Values of volume per atom, Poisson's ratio, longitudinal speed of sound and shear modulus for crystals of space group Pm-3m

For 9 crystals of space group Pm-3m, the table gives the volume per atom, Poisson's ratio, longitudinal speed of sound and shear modulus as calculated with rev-vdW-DF2 in CP2K.

| crystal | volume per atom (Å³) | Poisson's ratio | longitudinal speed of sound (km/s) | shear modulus (GPa) |
|---|---|---|---|---|
| Sc3GaGe | 24.974 | 0.2453 | 5.3 | 35.58 |
| Sc3InC | 18.572 | 0.1741 | 6.8 | 84.69 |
| Pb4TeS3 | 30.063 | 0.2594 | 3.4 | 27.34 |
| Na4HF3 | 12.650 | 0.1988 | 5.6 | 29.52 |
| Ti3InC | 15.176 | 0.2522 | 6.8 | 90.12 |
| Ta3InC | 16.248 | 0.4937 | 3.9 | 2.59 |
| Sc3GaC | 17.687 | 0.1729 | 7.4 | 87.20 |
| Pb4Te3S | 34.135 | 0.2518 | 3.2 | 24.95 |
| Sc3GaSi | 24.146 | 0.2335 | 5.9 | 38.64 |

The shear modulus of Ti3InC, 90.12 GPa, is the highest in the table, and that of Ta3InC, 2.59 GPa, is the lowest. On the whole, the shear modulus rises with the longitudinal speed of sound, though not in every case. The tendency does not hold for Na4HF3 and Sc3GaGe: the longitudinal speed of sound of Na4HF3 is higher (5.6 km/s against 5.3 km/s), but its shear modulus, 29.52 GPa, is lower than that of Sc3GaGe, 35.58 GPa. The series Sc3GaC 87.20 GPa, Sc3GaSi 38.64 GPa, Sc3GaGe 35.58 GPa changes one element down a group, and the shear modulus decreases at each step.